# Table of maximum zone-centre phonon frequency without LO shift, volume per atom and minimum optical phonon frequency for crystals of three elements

We ran LDA calculations in VASP for 12 crystals of three elements. The table shows the resulting maximum zone-centre phonon frequency without LO shift, volume per atom and minimum optical phonon frequency.

| crystal | max. phonon at Γ, no LO shift (cm⁻¹) | volume per atom (Å³) | min. optical phonon at Γ (cm⁻¹) |
|---|---|---|---|
| TaSeN (P2_1/c) | 735.6 | 14.112 | 88 |
| LaLuO3 (P3m1) | 541.9 | 13.723 | 104 |
| Mg3SiTe (Pmmm) | 511.1 | 25.822 | -152 |
| Na3ClO (Pm-3m) | 446.4 | 16.876 | 82 |
| WMo2Si6 (C222) | 422.7 | 13.131 | 171 |
| Al2CuRu (P4/mmm) | 420.5 | 12.777 | 147 |
| Li6ZnCl8 (Fm-3m) | 417.1 | 16.349 | 102 |
| Li6CdCl8 (Fm-3m) | 400.6 | 16.971 | 79 |
| In2AsP (Pmn2_1) | 322.5 | 26.094 | 51 |
| ZrTaAl2 (P4/mmm) | 317.0 | 17.116 | 104 |
| NiAgIr2 (P4/mmm) | 245.6 | 13.567 | 116 |
| BaCa2Bi2 (P-3m1) | 176.6 | 38.090 | 56 |

Where the minimum optical phonon frequency is higher, the volume per atom is usually smaller. The tendency does not hold for ZrTaAl2 compared with TaSeN. ZrTaAl2 has the higher minimum optical phonon frequency, 104 cm⁻¹ against 88 cm⁻¹. Its volume per atom of 17.116 Å³ is still larger than the 14.112 Å³ of TaSeN. The volume per atom ranges from 12.777 Å³ for Al2CuRu to 38.090 Å³ for BaCa2Bi2. The table follows the usual convention of writing imaginary phonon frequencies as negative values. A structure with such a frequency is not stable in this form.